Computed mean nearest-neighbour distance, bulk modulus, elastic constant C11 and minimum optical phonon frequency for a set of crystals of space group R3

Using UPET 0.3.1 at the PET-OMat-S level, we calculated the mean nearest-neighbour distance, bulk modulus, elastic constant C11 and minimum optical phonon frequency of 18 crystals of space group R3. The results are tabulated below.

```
crystal    mean nearest-neighbour distance (Å)  bulk modulus (GPa)  C11 (GPa)  min. optical phonon at Γ (cm⁻¹)
MgTi2CoO6                                1.918               164.0      300.7                              168
Li2IrOsO6                                1.934               155.3      260.3                              150
Li2IrMoO6                                1.948               153.3      270.5                              140
Al2RuBiO6                                1.953               164.2      307.5                              127
TiAl2BiO6                                1.964               161.9      315.3                              125
CdCo2SnO6                                1.970               152.2      260.8                              103
BaHfAl2O6                                2.002               141.1      321.8                              151
Cd2WGeO6                                 2.013                90.2      160.4                               70
Ti2RuBiO6                                2.040               160.9      236.5                               66
BaTiFe2O6                                2.043               135.5      254.5                              116
YV3O6                                    2.047               173.3      269.4                              159
Hf3Sn3N8                                 2.057               126.1      189.7                               70
V3Al3P8                                  2.303                55.6       75.1                               64
Si11Ge                                   2.366                85.1      174.2                              105
Al4NiCu3                                 2.459               124.3      150.2                              100
V3Al3As8                                 2.475                49.2       67.0                               50
Co3PdPt3                                 2.618               171.2      299.8                               98
Pt4Bi7Sb                                 2.786                73.4      102.3                               33
```

On the whole, the bulk modulus tends to rise with the elastic constant C11. Compare BaHfAl2O6 with YV3O6: the former has the higher elastic constant C11, at 321.8 GPa against 269.4 GPa, but its bulk modulus of 141.1 GPa is lower than the 173.3 GPa of YV3O6. For the 11 entries that contain oxygen, the mean elastic constant C11 comes to 268.9 GPa. For all other entries it is 151.2 GPa. Of the crystals listed, BaHfAl2O6 has the highest elastic constant C11 (321.8 GPa) and V3Al3As8 the lowest (67.0 GPa).